**Films with (100) faces that contain palladium compared by mean nearest-neighbour distance, work function and surface energy**

The table lists mean nearest-neighbour distance, work function and surface energy for 10 films with (100) faces that contain palladium. All values were calculated with r2SCAN in the unnamed plane-wave code.

```
crystal         crystal structure    film  mean nearest-neighbour distance (Å)  work function (eV)  surface energy (J/m²)
Ta8Pd(100)                 I4/mmm  14.4 Å                                2.795                3.93                    3.3
AgPd3(100)                 I4/mmm   5.8 Å                                2.748                4.93                    1.6
AuPdSn8(100)                 C222   9.9 Å                                2.743                4.38                    0.6
MgPd2Pt5(100)              I4/mmm   7.8 Å                                2.708                5.05                    2.0
TaPd8(100)                 I4/mmm   8.2 Å                                2.686                4.70                    2.0
BaPdSiGe2(100)               I4mm   4.5 Å                                2.654                3.53                    0.7
ScPd7As2(100)              I4/mmm   4.0 Å                                2.500                4.44                    1.4
PdSe2(100)                   Pa-3  15.8 Å                                2.453                5.04                    0.3
NiPdSi2(100)               Pmn2_1   5.1 Å                                2.278                4.56                    1.6
Ba2PdO3(100)                 Immm   9.7 Å                                2.196                2.34                    1.2
```

No clear trend links the surface energy to the work function here. The largest work function belongs to MgPd2Pt5(100), at 5.05 eV. The smallest belongs to Ba2PdO3(100), at 2.34 eV.